Listed below are the density, band gap and volume per atom of 9 crystals of space group P6_3/mmc, as calculated with revPBE+D3(BJ) in CP2K. No calculation is needed for the mean atomic mass, which follows from the formula alone.

| crystal | mean atomic mass (u) | density (g/cm³) | band gap (eV) | volume per atom (Å³) |
|---|---|---|---|---|
| C | 12 | 3.558 | 3.902 | 5.60 |
| AlN | 20 | 3.596 | 3.741 | 9.46 |
| AlInO3 | 38 | 5.727 | 2.313 | 11.01 |
| AlInS3 | 48 | 3.944 | 1.329 | 20.04 |
| GaS | 51 | 4.067 | 1.437 | 20.78 |
| GaSe | 74 | 5.133 | 0.883 | 24.05 |
| AlInSe3 | 76 | 5.313 | 0.000 | 23.67 |
| InSe | 97 | 5.544 | 0.434 | 29.02 |
| InTe | 121 | 5.764 | 0.284 | 34.92 |

The largest band gap in the table belongs to C, at 3.902 eV, and the smallest to AlInSe3, at 0.000 eV. A larger band gap usually comes with a lower mean atomic mass in this table, with some exceptions. Against this tendency, GaS has a larger band gap than AlInS3 (1.437 eV against 1.329 eV) but a higher mean atomic mass (51 u against 48 u).